### Calculated bulk modulus and shear modulus of crystals of two elements

This table covers 15 crystals of two elements. For each crystal it gives the bulk modulus and shear modulus. The values come from calculations with LDA, run in VASP 6.6.1.

| crystal | structure | bulk modulus (GPa) | shear modulus (GPa) |
|---|---|---|---|
| Se3S | Im-3m | 89 | 13 |
| KCl | CsCl type | 29 | 16 |
| LiMg | CsCl type | 29 | 19 |
| ZnSe | P4/nmm | 30 | 20 |
| KF | rock salt | 45 | 21 |
| GeSn | rock salt | 70 | 22 |
| ZnAu | CsCl type | 158 | 24 |
| YIn3 | Cu3Au type | 69 | 33 |
| InP | wurtzite | 71 | 33 |
| ScCd | CsCl type | 85 | 38 |
| Si3Sn | P-4m2 | 78 | 48 |
| KW3 | Fm-3m | 187 | 56 |
| Al3Co | Cu3Au type | 142 | 70 |
| CeO2 | fluorite | 206 | 87 |
| AlCo | CsCl type | 208 | 123 |

Where the bulk modulus is higher, the shear modulus is usually higher too. Se3S and YIn3 go against this tendency. The bulk modulus of Se3S is higher, at 89 GPa against 69 GPa. Yet its shear modulus is lower, at 13 GPa against 33 GPa.